Table of band gaps, crystals that contain oxygen

For 8 crystals that contain oxygen I calculated band gaps with DD-RSH-CAM+SOC. The runs were done in the unnamed code, and the results are in the table. The structures had been relaxed with r2SCAN beforehand. The mean atomic mass is not a calculated result. It follows directly from the formula.

| crystal | mean atomic mass (u) | band gap (eV) |
|---|---|---|
| Si3SnO8 (Immm) | 27.6 | 7.664 |
| SiSn2PbO8 (Cmmm) | 50.1 | 3.180 |
| ZrHf2TiO8 (Immm) | 52.0 | 5.460 |
| ZnSiO3 (R3c) | 28.3 | 7.698 |
| Ge3SnO8 (Immm) | 38.7 | 4.844 |
| In2O3 (C2/m) | 55.5 | 3.597 |
| SiGeSn2O8 (Cmmm) | 38.8 | 5.051 |
| ZnGeO3 (R3c) | 37.2 | 5.210 |

The largest band gap in the table belongs to ZnSiO3 (7.698 eV), the smallest to SiSn2PbO8 (3.180 eV). There is an inverse tendency between mean atomic mass and band gap. Where the mean atomic mass is higher, the band gap is mostly smaller. ZrHf2TiO8 goes against this: its mean atomic mass is higher than that of Ge3SnO8 (52.0 u against 38.7 u), yet its band gap is larger (5.460 eV against 4.844 eV).